**Crystals that contain tellurium: band gap and mean nearest-neighbour distance**

This table holds calculated values of the band gap and mean nearest-neighbour distance for 18 crystals that contain tellurium, obtained with PBEsol in Quantum ESPRESSO. The formula fixes the mean atomic mass, so this column does not depend on the calculations.

| crystal | band gap (eV) | mean atomic mass (u) | mean nearest-neighbour distance (Å) |
|---|---|---|---|
| CaPbTe2 (P4/mmm) | 0.91 | 125.6 | 3.1868 |
| Pb6Te3Se2S (C2/m) | 0.40 | 151.3 | 3.0500 |
| Sn2TeS (P4/mmm) | 0.00 | 99.3 | 3.0208 |
| GaTlTe2 (R-3m) | 0.00 | 132.3 | 2.9548 |
| GaHgTe2 (R-3m) | 0.00 | 131.4 | 2.9081 |
| HgTe (P6_3mc) | 0.00 | 164.1 | 2.8246 |
| ScTe (wurtzite) | 0.00 | 86.3 | 2.8038 |
| Nb5Te4 (I4/m) | 0.00 | 108.3 | 2.7809 |
| Na2YTe2F (Cmmm) | 0.81 | 68.2 | 2.7084 |
| ZnCd2Te3 (Pm) | 0.72 | 112.2 | 2.7063 |
| MgZn2Cd2Te5 (Imm2) | 1.06 | 101.8 | 2.7054 |
| MgZnTe2 (R3m) | 1.31 | 86.2 | 2.6703 |
| CdCu2GeTe4 (I-42m) | 0.00 | 102.8 | 2.5931 |
| ZnBeHgTe3 (Cm) | 0.93 | 109.6 | 2.5297 |
| Zn4Te2SeS (P-42m) | 0.90 | 78.5 | 2.4412 |
| Zn3TeSeS (P3m1) | 0.35 | 72.5 | 2.4079 |
| Zn2Be3CdTe3Se3 (P31m) | 1.31 | 74.2 | 2.3474 |
| CaTeO4 (P6_222) | 2.42 | 38.6 | 1.9205 |

CaPbTe2 has the largest mean nearest-neighbour distance in the table, 3.1868 Å, and CaTeO4 has the smallest, 1.9205 Å. On the whole, the mean nearest-neighbour distance rises with the mean atomic mass, with some exceptions. The tendency does not hold for ZnCd2Te3 and Sn2TeS. With 112.2 u against 99.3 u, ZnCd2Te3 has the higher mean atomic mass, yet its mean nearest-neighbour distance is smaller: 2.7063 Å against 3.0208 Å. The calculations do not establish that all of these crystals can be made. Several of them exist only in theory.